# Crystals that contain tin: estimated Vickers hardness, volume per atom and transverse speed of sound

For this exercise, 10 crystals that contain tin were calculated with SevenNet-l3i5 in SevenNet, and the table gives their estimated Vickers hardness, volume per atom and transverse speed of sound.

\begin{tabular}{lrrrr}
\hline
crystal & structure & estimated Vickers hardness (GPa) & volume per atom (Å³) & transverse speed of sound (km/s) \\
\hline
Sn3N4 & I-43d & 6.8 & 15.7 & 2.69 \\
Si5Ge6Sn & C2 & 5.1 & 22.9 & 2.83 \\
Si4Ge3SnC2 & Cm & 4.9 & 17.6 & 2.71 \\
Si5GeSn2 & Pm & 4.7 & 24.2 & 2.84 \\
Si2Ge3Sn & Imm2 & 4.4 & 24.0 & 2.55 \\
Si6GeSn5 & P31m & 4.0 & 27.3 & 2.49 \\
Si7Sn5 & P3m1 & 4.0 & 26.4 & 2.52 \\
Si3Sn4C & P3m1 & 3.8 & 25.0 & 2.29 \\
SiGe3Sn2 & Cm & 3.3 & 26.5 & 2.09 \\
GeSn & Pmma & 2.2 & 29.2 & 1.62 \\
\hline
\end{tabular}

Crystals with a higher estimated Vickers hardness mostly have a smaller volume per atom. A case that runs against it is Si6GeSn5, whose estimated Vickers hardness of 4.0 GPa exceeds the 3.8 GPa of Si3Sn4C, while its volume per atom of 27.3 Å³ is larger than the value for Si3Sn4C, 25.0 Å³.